## Crystals that contain aluminium: mean nearest-neighbour distance and density of states near the Fermi level

This table covers 16 crystals that contain aluminium. Its columns give the mean nearest-neighbour distance and density of states near the Fermi level, computed with r2SCAN using VASP.

```
crystal              mean nearest-neighbour distance (Å)  DOS within 0.2 eV of the Fermi level (states/eV per atom)
Ti4AlPbC2 (P-6m2)                                 2.3334                                                       0.33
AlNi4 (I4/m)                                      2.4407                                                       1.34
Al2SnC2 (P-3m1)                                   2.1870                                                       0.23
TaNbAl6 (Cmmm)                                    2.7081                                                       0.13
Al2InPN2 (P3m1)                                   2.0484                                                       0.06
AlGaCo2 (Heusler)                                 2.4517                                                       0.50
Al3NiCuPt (Amm2)                                  2.5249                                                       0.20
AlSb (Pmmn)                                       2.8541                                                       0.51
ScAl2InAs4 (I4/mmm)                               2.7284                                                       0.33
Al2GaAuSb4 (Cm)                                   2.6530                                                       0.37
LaAlAu (P6_3/mmc)                                 2.8726                                                       0.92
TiCrAlC (P-3m1)                                   2.1848                                                       0.42
Al5Ni4 (I4/mmm)                                   2.4927                                                       0.37
NbAlN2 (R-3m)                                     2.0702                                                       0.22
SrAlP (P4/nmm)                                    2.5112                                                       0.19
Mo2AlN (P6_3/mmc)                                 2.3175                                                       0.65
```

In the table, AlNi4 has the highest density of states near the Fermi level. That value is 1.34 states/eV per atom. At the other end sits Al2InPN2, with 0.06 states/eV per atom. The density of states near the Fermi level and the mean nearest-neighbour distance do not track each other here. Knowing one tells you little about the other.